Data set: crystals of space group C2/c that contain phosphorus and their effective electron mass, lattice parameter a and lattice parameter b

Below are 6 crystals of space group C2/c that contain phosphorus. Their effective electron mass, lattice parameter a and lattice parameter b were computed at the r2SCAN level with VASP. The mean atomic masses require no calculation. They are taken from the formulas.

```
crystal  mean atomic mass (u)  electron mass (mₑ)  a (Å)  b (Å)
VPO5                     23.1               0.993   7.15   7.17
K2P4S7                   32.8               0.928   9.90   7.68
NbPO5                    29.1               0.901   7.46   7.39
TaPO5                    41.7               0.871   7.45   7.38
NiP2                     40.2               0.190   6.46   5.57
PdP2                     56.1               0.186   6.89   5.86
```

The largest effective electron mass in the table belongs to VPO5, at 0.993 mₑ. The smallest belongs to PdP2, at 0.186 mₑ. The mean atomic mass and the effective electron mass are roughly opposed here. A higher mean atomic mass generally comes with a smaller effective electron mass. An example against the trend is K2P4S7 compared with NbPO5. With 32.8 u against 29.1 u, K2P4S7 has the higher mean atomic mass. Its effective electron mass, however, is larger: 0.928 mₑ against 0.901 mₑ. We now average the effective electron mass over two groups. For the 3 crystals that contain oxygen, the mean is 0.922 mₑ. For all others it is 0.435 mₑ. Take VPO5 0.993 mₑ, NbPO5 0.901 mₑ, TaPO5 0.871 mₑ. From one member to the next, a single element is replaced by the one below it in its group. Each step decreases the effective electron mass.